## A table of density, formation energy and volume per atom for crystals that contain titanium

For 9 crystals that contain titanium, the following table gives the density, formation energy and volume per atom as calculated with PET-OMAD-S in UPET 0.3.1.

<table>
<tr><th>crystal</th><th>structure</th><th>density (g/cm³)</th><th>formation energy (eV/atom)</th><th>volume per atom (Å³)</th></tr>
<tr><td>Ti2NbAl5</td><td>Pmm2</td><td>4.3</td><td>−0.39</td><td>15.8</td></tr>
<tr><td>Ti2WSi2Ge4</td><td>C2</td><td>7.9</td><td>−0.41</td><td>14.7</td></tr>
<tr><td>Ti3WSi4</td><td>Pmmm</td><td>6.4</td><td>−0.45</td><td>14.3</td></tr>
<tr><td>ZrTi2VSi2Ge2</td><td>Pmm2</td><td>6.0</td><td>−0.49</td><td>15.3</td></tr>
<tr><td>HfTi2VSi4</td><td>Pmm2</td><td>6.1</td><td>−0.52</td><td>14.8</td></tr>
<tr><td>TiSi</td><td>NiAs type</td><td>4.3</td><td>−0.58</td><td>14.6</td></tr>
<tr><td>HfTi2MoC4</td><td>C2/m</td><td>8.3</td><td>−0.74</td><td>10.5</td></tr>
<tr><td>Ti2SnPbS6</td><td>P4/mmm</td><td>4.9</td><td>−0.78</td><td>20.7</td></tr>
<tr><td>HfTiN2</td><td>R-3m</td><td>10.2</td><td>−1.93</td><td>10.4</td></tr>
</table>

- Taking the 3 crystals that contain hafnium on their own, their density averages 8.2 g/cm³. For the remaining crystals the mean is 5.6 g/cm³.
- The density and the volume per atom mostly pull in opposite directions here: a higher density usually comes with a smaller volume per atom.
- Not all crystals follow this pattern. The density is higher for ZrTi2VSi2Ge2 (6.0 g/cm³) than for TiSi (4.3 g/cm³), whereas the volume per atom of ZrTi2VSi2Ge2 (15.3 Å³) is larger than that of TiSi (14.6 Å³).
- ZrTi2VSi2Ge2 is denser than TiSi even though its volume per atom is larger. The reason is that its atoms are heavier on average, 54.92 u against 37.98 u. Since density is the mean atomic mass divided by the volume per atom, the heavier atoms more than make up for the extra room.